The table lists the band gap and formation energy of 11 crystals that contain tin, calculated with LAK in VASP 6.6.1.

| crystal | structure | band gap (eV) | formation energy (eV/atom) |
|---|---|---|---|
| NaLaSn2O6 | P4/mmm | 2.694 | -2.419 |
| Ti2SnPb3O9 | Pm | 2.668 | -2.363 |
| SiGeSn2O8 | C2/m | 2.414 | -2.105 |
| HfTiSn2O6 | Amm2 | 2.235 | -2.669 |
| SnS2 | Fd-3m | 1.847 | -0.517 |
| Ti2SnPbO6 | P4mm | 1.282 | -2.621 |
| CdSnP2 | I-42d | 1.040 | -0.217 |
| Si2GeSn | P-4m2 | 0.667 | 0.154 |
| Rh7Sn | Fm-3m | 0.000 | -0.134 |
| SiSn3 | P3m1 | 0.000 | 0.169 |
| SiGe2Sn | R3m | 0.000 | 0.115 |

The formation energy ranges from -2.669 eV/atom for HfTiSn2O6 to 0.169 eV/atom for SiSn3. Crystals with a larger band gap tend to have a lower formation energy.

Compared with Ti2SnPbO6, SiGeSn2O8 has a larger band gap (2.414 eV against 1.282 eV), while its formation energy is higher (-2.105 eV/atom against -2.621 eV/atom). Crystals that contain oxygen (5 in total) show a mean formation energy of -2.435 eV/atom, compared with -0.072 eV/atom for the others. Whether each of these crystals can be made is not addressed by calculations of this kind, and some exist only in computation.